Ionisation energy, minimum direct gap and electron affinity of films with (110) faces that contain selenium

The table below lists the ionisation energy, minimum direct gap and electron affinity of 8 films with (110) faces that contain selenium, calculated with r2SCAN+rVV10 in VASP. All calculations start from structures previously relaxed with PBEsol.

\begin{tabular}{lrrrrr}
\hline
crystal & crystal structure & film & ionisation energy (eV) & minimum direct gap (eV) & electron affinity (eV) \\
\hline
Cd2SeS(110) & P4/mmm & 13.8 Å & 5.26 & 0.99 & 5.10 \\
SnSe2(110) & I-42d & 10.2 Å & 6.18 & 1.42 & 4.76 \\
Sb4Te3Se3(110) & P-1 & 14.0 Å & 4.99 & 0.51 & 4.50 \\
Hg2TeSe(110) & Pmc2\_1 & 7.8 Å & 5.26 & 0.84 & 4.42 \\
Sn4PbSe5(110) & I4/mmm & 9.0 Å & 4.11 & 0.39 & 3.78 \\
Pb4Se3S(110) & P4/mmm & 9.1 Å & 4.49 & 0.93 & 3.56 \\
PbSe(110) & rock salt & 8.6 Å & 4.83 & 1.36 & 3.52 \\
Be3Te2Se(110) & – & 12 Å, Se at the surface & 5.43 & 2.44 & 3.41 \\
\hline
\end{tabular}

Of all the crystals in the table, Be3Te2Se(110) has the largest minimum direct gap (2.44 eV) and Sn4PbSe5(110) has the smallest minimum direct gap (0.39 eV). On the whole, the higher the ionisation energy, the larger the minimum direct gap. Compare Hg2TeSe(110) and PbSe(110). The ionisation energy of Hg2TeSe(110) (5.26 eV) is higher than that of PbSe(110) (4.83 eV), but the minimum direct gap of Hg2TeSe(110) (0.84 eV) is smaller than that of PbSe(110) (1.36 eV). Likewise, Sb4Te3Se3(110) has a higher ionisation energy than Pb4Se3S(110) (4.99 eV and 4.49 eV), and yet the minimum direct gap is smaller for Sb4Te3Se3(110), with 0.51 eV as opposed to 0.93 eV for Pb4Se3S(110).